This entry gives surface energy, minimum direct gap and ionisation energy for 14 films that contain bismuth. The values come from PBEsol calculations in VASP.

| crystal | crystal structure | film | surface energy (J/m²) | minimum direct gap (eV) | ionisation energy (eV) |
|---|---|---|---|---|---|
| MgTiBi2O6(11-20) | R-3 | 5.6 Å | 0.46 | 3.30 | 5.296 |
| Sc2BiBrO4(101) | P4/mmm | 3.6 Å | 0.55 | 3.03 | 5.830 |
| AlBiO3(11-20) | R-3 | 7.6 Å | 0.82 | 2.60 | 5.940 |
| AgBiS2(11-20) | R-3m | 4.1 Å | 0.18 | 2.28 | 5.356 |
| Bi2O3(001) | Pccn | 5.6 Å | 0.83 | 1.56 | 6.512 |
| Bi2TeO2(101) | I4/mmm | 7.6 Å | 0.50 | 1.11 | 4.137 |
| NaBiS2(010) | Fdd2 | 5.8 Å | 0.29 | 0.99 | 4.972 |
| NaBiTe2(11-20) | R3m | 7.9 Å | 0.18 | 0.98 | 4.938 |
| La2BiSb(11-20) | R-3m | 4.6 Å | 0.88 | 0.76 | 3.944 |
| AlGaBi2(11-20) | P3m1 | 8.9 Å | 0.38 | 0.71 | 4.457 |
| LaNiBi(110) | half-Heusler | 9.4 Å | 1.02 | 0.37 | 3.395 |
| Na6BiSb(11-20) | P-6m2 | 5.4 Å | 0.30 | 0.37 | 2.940 |
| BiSb(11-20) | R3m | 6.7 Å | 0.51 | 0.34 | 4.533 |
| BaNaBi(10-10) | P-62m | 14.8 Å | 0.55 | 0.34 | 2.742 |

The ionisation energy follows the minimum direct gap in most cases. A larger minimum direct gap tends to mean a higher ionisation energy. An example that breaks the trend is MgTiBi2O6(11-20), whose minimum direct gap of 3.30 eV is larger than the 1.56 eV of Bi2O3(001), but whose ionisation energy of 5.296 eV is lower than the 6.512 eV of Bi2O3(001). La2BiSb(11-20) against BiSb(11-20) is likewise an exception. Minimum direct gap: 0.76 eV for La2BiSb(11-20), 0.34 eV for BiSb(11-20). Ionisation energy: 3.944 eV for La2BiSb(11-20), 4.533 eV for BiSb(11-20). So La2BiSb(11-20) has the larger minimum direct gap but the lower ionisation energy. The 5 crystals that contain oxygen have a mean minimum direct gap of 2.32 eV. The others have a mean minimum direct gap of 0.79 eV.